Below are formation energy, volume per atom, density and net spin moment per atom of 11 crystals that contain manganese. All values were calculated in VASP with PBE.

```
crystal      structure  formation energy (eV/atom)  volume per atom (Å³)  density (g/cm³)  net moment per atom (μB)
Mn2Zn2Te3Se       P3m1                       −0.17                23.155              6.3                      1.20
MnFePt2         P4/mmm                       −0.27                14.496             14.3                      1.90
ZrMnCrOs         I-4m2                        0.06                14.728             10.9                      0.00
MgMnTe2            R3m                       −0.48                33.241              4.2                      1.25
MnNiGeSn         F-43m                        0.28                16.916              7.5                      1.06
MnZn3             R-3m                        0.09                14.360              7.3                      0.71
ZrMnAlCo         F-43m                       −0.31                14.080              6.8                      0.24
Mn2Fe3Ni7         Pmmm                       −0.03                11.509              8.3                      1.58
MnCoNi2B4           Pm                       −0.35                 8.002              7.1                      0.09
MnZn5O6           P3m1                       −1.41                12.621              5.2                      0.41
MnZn5Te6          P3m1                       −0.39                29.973              5.3                      0.42
```

- MnFePt2 has the highest density (14.3 g/cm³), MgMnTe2 the lowest density (4.2 g/cm³).
- In most cases a crystal with a higher density also has a higher formation energy.
- Compared with MnZn3, MnFePt2 has the higher density (14.3 g/cm³ against 7.3 g/cm³), yet its formation energy of −0.27 eV/atom is lower than the 0.09 eV/atom of MnZn3.
- The mean density is 5.3 g/cm³ among the 3 crystals that contain tellurium and 8.4 g/cm³ among the others.
- With density values of 5.2 g/cm³ and 5.3 g/cm³, MnZn5O6 and MnZn5Te6 are close, yet their formation energy differs clearly: −1.41 eV/atom against −0.39 eV/atom.

Some of these crystals exist only on paper, and calculations of this kind do not show which can be made.